**Crystals of space group P-62m that contain ruthenium: density of states near the Fermi level, density, lattice parameter a and formation energy**

The table below lists density of states near the Fermi level, density, lattice parameter a and formation energy for 9 crystals of space group P-62m that contain ruthenium. These are calculated values, obtained with PBEsol using VASP.

```json
[
  {"crystal": "ZrRuBi", "DOS within 0.2 eV of the Fermi level (states/eV per atom)": 0.67, "density (g/cm³)": 11.3, "a (Å)": 6.910, "formation energy (eV/atom)": -0.144},
  {"crystal": "NiRuSi", "DOS within 0.2 eV of the Fermi level (states/eV per atom)": 1.10, "density (g/cm³)": 8.6, "a (Å)": 6.657, "formation energy (eV/atom)": -0.402},
  {"crystal": "ZrRuAs", "DOS within 0.2 eV of the Fermi level (states/eV per atom)": 0.64, "density (g/cm³)": 9.2, "a (Å)": 6.558, "formation energy (eV/atom)": -0.913},
  {"crystal": "ScRuP", "DOS within 0.2 eV of the Fermi level (states/eV per atom)": 0.32, "density (g/cm³)": 6.7, "a (Å)": 6.488, "formation energy (eV/atom)": -1.248},
  {"crystal": "ScRuB", "DOS within 0.2 eV of the Fermi level (states/eV per atom)": 0.77, "density (g/cm³)": 6.9, "a (Å)": 6.409, "formation energy (eV/atom)": -0.543},
  {"crystal": "Ru2Si", "DOS within 0.2 eV of the Fermi level (states/eV per atom)": 0.73, "density (g/cm³)": 9.6, "a (Å)": 6.034, "formation energy (eV/atom)": -0.328},
  {"crystal": "AlRu5", "DOS within 0.2 eV of the Fermi level (states/eV per atom)": 1.24, "density (g/cm³)": 11.0, "a (Å)": 4.653, "formation energy (eV/atom)": -0.037},
  {"crystal": "NiRu2", "DOS within 0.2 eV of the Fermi level (states/eV per atom)": 1.15, "density (g/cm³)": 11.6, "a (Å)": 4.563, "formation energy (eV/atom)": 0.111},
  {"crystal": "CoRu2", "DOS within 0.2 eV of the Fermi level (states/eV per atom)": 1.19, "density (g/cm³)": 11.8, "a (Å)": 4.541, "formation energy (eV/atom)": 0.090}
]
```

The lattice parameter a and the density of states near the Fermi level broadly run in opposite directions here. A larger lattice parameter a usually means a lower density of states near the Fermi level, though not in every case. ZrRuBi goes against this. Its lattice parameter a is larger than that of ScRuP (6.910 Å against 6.488 Å), yet its density of states near the Fermi level is higher (0.67 states/eV per atom against 0.32 states/eV per atom). The lattice parameter a is largest for ZrRuBi, with 6.910 Å, and smallest for CoRu2, with 4.541 Å. ScRuP and ScRuB have nearly the same lattice parameter a (6.488 Å and 6.409 Å), but their densities of states near the Fermi level differ clearly, at 0.32 states/eV per atom and 0.77 states/eV per atom.